Results for crystals with the half-Heusler structure: formation energy, elastic constant C12, mean nearest-neighbour distance and maximum zone-centre phonon frequency without LO shift

The table covers 7 crystals with the half-Heusler structure. Their formation energy, elastic constant C12, mean nearest-neighbour distance and maximum zone-centre phonon frequency without LO shift were obtained from calculations with SevenNet-l3i5+D3(BJ) in SevenNet 0.13.0.

```
crystal  formation energy (eV/atom)  C12 (GPa)  mean nearest-neighbour distance (Å)  max. phonon at Γ, no LO shift (cm⁻¹)
ScPdAs                       -1.024      124.1                                2.650                                   235
ScPdP                        -0.976      127.3                                2.611                                   222
HfRhP                        -0.948      146.2                                2.551                                   248
NbRhSi                       -0.657      196.7                                2.529                                   290
HfRhBi                       -0.632      122.1                                2.756                                   176
NbRhGe                       -0.497      164.2                                2.571                                   206
NbRhPb                       -0.011      115.6                                2.701                                   159
```

Crystals with a higher elastic constant C12 tend to have a smaller mean nearest-neighbour distance. HfRhBi and NbRhPb do not follow this: HfRhBi has the higher elastic constant C12 (122.1 GPa against 115.6 GPa), but its mean nearest-neighbour distance is larger (2.756 Å against 2.701 Å). NbRhSi has the highest elastic constant C12 in the table (196.7 GPa), and NbRhPb has the lowest elastic constant C12 (115.6 GPa). The mean elastic constant C12 is 158.8 GPa for the 3 crystals that contain niobium and 129.9 GPa for all others.